### Table of band gap, maximum zone-centre phonon frequency without LO shift, minimum optical phonon frequency and mean nearest-neighbour distance: crystals that contain sodium

The table below gives the band gap, maximum zone-centre phonon frequency without LO shift, minimum optical phonon frequency and mean nearest-neighbour distance of 6 crystals that contain sodium. All values were calculated with PBE+D3(BJ) in SIESTA.

```
crystal    structure  band gap (eV)  max. phonon at Γ, no LO shift (cm⁻¹)  min. optical phonon at Γ (cm⁻¹)  mean nearest-neighbour distance (Å)
NaMgAs        P4/nmm           1.15                                 330.4                              119                                 2.76
Na2CuBr3       P-3m1           1.76                                 234.3                               54                                 2.82
Na2Cd3Te4      P-43m           1.10                                 231.1                               26                                 2.89
Na6BiAs        P-6m2           0.00                                 220.0                               50                                 2.97
Na6BiSb        P-6m2           0.17                                 211.7                               44                                 3.09
Na2Te3          Cmce           0.38                                 173.2                              -36                                 3.10
```

No crystal in the table exceeds the band gap of Na2CuBr3, which is 1.76 eV, and none falls below that of Na6BiAs, which is 0.00 eV. There is a tendency for the maximum zone-centre phonon frequency without LO shift to be higher when the band gap is larger. Compare Na2Te3 with Na6BiAs. The band gap of Na2Te3 is larger (0.38 eV against 0.00 eV), while its maximum zone-centre phonon frequency without LO shift is lower (173.2 cm⁻¹ against 220.0 cm⁻¹), contrary to the tendency. Read the phonon frequencies in the table with care. A negative value denotes an imaginary frequency, and this tells us that the structure is not stable in this form.